### Calculated mean nearest-neighbour distance and density of states near the Fermi level of crystals of space group Pm that contain antimony

The table below lists the mean nearest-neighbour distance and density of states near the Fermi level of 6 crystals of space group Pm that contain antimony, calculated with PBE in VASP. The column of mean atomic mass derives from the chemical formula rather than from the calculations.

```
crystal	mean nearest-neighbour distance (Å)	mean atomic mass (u)	DOS within 0.2 eV of the Fermi level (states/eV per atom)
InB3Sb4	2.364	79	0.156
InBSbAs	2.384	81	0.329
GaInSbP	2.535	84	0.072
In3Ag3PbSb	2.870	125	0.395
In3Ag3BiSb	2.869	125	0.439
CsBaSb4	3.172	126	0.299
```

There is a tendency for the mean nearest-neighbour distance to be larger where the mean atomic mass is higher. The mean nearest-neighbour distance ranges from 2.364 Å for InB3Sb4 to 3.172 Å for CsBaSb4.